For 17 crystals that contain lanthanum, we calculate the formation energy, volume per atom and density with PET-OMat-S, running the calculations in UPET, and collect the results in the table below. One column, the mean atomic mass, stands apart: the formula determines it, not the calculations.

| crystal | structure | formation energy (eV/atom) | volume per atom (Å³) | mean atomic mass (u) | density (g/cm³) |
|---|---|---|---|---|---|
| La3Sn | Cu3Au type | -0.48 | 32.039 | 133.86 | 6.94 |
| La3Mg3Ga2Tl | P-6 | -0.44 | 26.834 | 92.61 | 5.73 |
| La2ZnAg2Sn | Pc | -0.44 | 25.400 | 112.94 | 7.38 |
| LaZnAuBi2 | P3m1 | -0.43 | 30.708 | 163.84 | 8.86 |
| LaNi2P2 | I4/mmm | -1.01 | 15.566 | 63.65 | 6.79 |
| La2Ga5In5Pt | I-4m2 | -0.39 | 24.482 | 107.36 | 7.28 |
| LaAl2Co | Cmmm | -0.41 | 20.331 | 62.95 | 5.14 |
| LaIn3 | Cu3Au type | -0.51 | 27.583 | 120.84 | 7.27 |
| Ca3La3Sn2 | Pmmm | -0.41 | 32.408 | 96.80 | 4.96 |
| La3Rh2 | R-3 | -0.65 | 26.819 | 124.51 | 7.71 |
| LaTaP2Cl2 | R-3m | -0.75 | 23.190 | 75.45 | 5.40 |
| LaSi6 | Cmcm | -0.15 | 18.744 | 43.92 | 3.89 |
| La2CuIrSb4 | P-4m2 | -0.69 | 25.429 | 127.58 | 8.33 |
| LaAl2Ge2 | P-3m1 | -0.49 | 22.755 | 67.63 | 4.93 |
| NaLaSi4 | Pmmm | -0.23 | 21.606 | 45.71 | 3.51 |
| LaAlNi | P-62m | -0.51 | 20.271 | 74.86 | 6.13 |
| LaFeS3 | cubic perovskite | -1.08 | 19.022 | 58.19 | 5.08 |

No crystal here has a density above that of LaZnAuBi2, 8.86 g/cm³, and none falls below that of NaLaSi4, 3.51 g/cm³. Where the density is higher, the mean atomic mass tends to be higher too. With a density of 6.79 g/cm³, LaNi2P2 outranks Ca3La3Sn2 at 4.96 g/cm³. Its mean atomic mass, however, comes out lower: 63.65 u for LaNi2P2 against 96.80 u for Ca3La3Sn2. Why is Ca3La3Sn2 less dense than LaNi2P2 when its atoms are heavier? Its volume per atom of 32.408 Å³ exceeds the 15.566 Å³ of LaNi2P2, and since density is mean atomic mass divided by volume per atom, this accounts for it.